# Density of states near the Fermi level and net spin moment per atom of crystals of two elements

Calculated values of the density of states near the Fermi level and net spin moment per atom follow for 7 crystals of two elements. The method is rSCAN, and the program is VASP 6.6.1. The crystal structures had been relaxed with r2SCAN beforehand. The column of mean atomic mass is derived from the formula and is not a result of the calculations.

| crystal | structure | mean atomic mass (u) | DOS within 0.2 eV of the Fermi level (states/eV per atom) | net moment per atom (μB) |
|---|---|---|---|---|
| VAg8 | I4/mmm | 101.54 | 0.49 | 0.394 |
| V3Si | P6_3/mmc | 45.23 | 0.82 | 0.269 |
| Co2Ni | CdI2 type | 58.85 | 0.87 | 1.416 |
| V3Ge | P6_3/mmc | 56.36 | 0.84 | 0.269 |
| Mn2C | I4/mcm | 40.63 | 0.58 | 1.685 |
| CrO2 | P4_2/mnm | 28.00 | 0.17 | 0.667 |
| VCu8 | I4/mmm | 62.15 | 0.47 | 0.314 |

Sorting by the mean atomic mass does not give any clear pattern in the net spin moment per atom. The 4 crystals that contain vanadium have a mean net spin moment per atom of 0.311 μB. The others have a mean of 1.256 μB.